### Table of density of states near the Fermi level and work function for films that contain phosphorus

The table lists the density of states near the Fermi level and work function of 7 films that contain phosphorus, calculated with WC in SIESTA. All calculations used structures relaxed beforehand with PBEsol.

| crystal | crystal structure | film | DOS within 0.2 eV of the Fermi level (states/eV per atom) | work function (eV) |
|---|---|---|---|---|
| Ru2AsP(010) | Pmn2_1 | 5.6 Å | 1.11 | 4.6 |
| V2PC(11-20) | P6_3/mmc | 6.1 Å | 0.82 | 4.3 |
| ZrNbP(001) | Pnma | 16.5 Å | 0.51 | 3.6 |
| Nb2AsP(010) | Imm2 | 6.8 Å | 0.65 | 4.5 |
| Fe3NiP2(100) | Pmn2_1 | 3.5 Å | 0.86 | 4.4 |
| Mo2AsP(100) | Pmn2_1 | 4.9 Å | 0.57 | 4.4 |
| SrCo2P2(101) | I4/mmm | 7.1 Å | 0.53 | 3.9 |

Values of work function range from 3.6 eV for ZrNbP(001) to 4.6 eV for Ru2AsP(010). A larger work function mostly goes with a higher density of states near the Fermi level, though not in every case. Compared with Fe3NiP2(100), Nb2AsP(010) has a larger work function (4.5 eV versus 4.4 eV) and yet a lower density of states near the Fermi level (0.65 states/eV per atom versus 0.86 states/eV per atom). A mean work function of 4.5 eV holds for the 3 crystals that contain arsenic, compared with 4.0 eV for the remaining ones.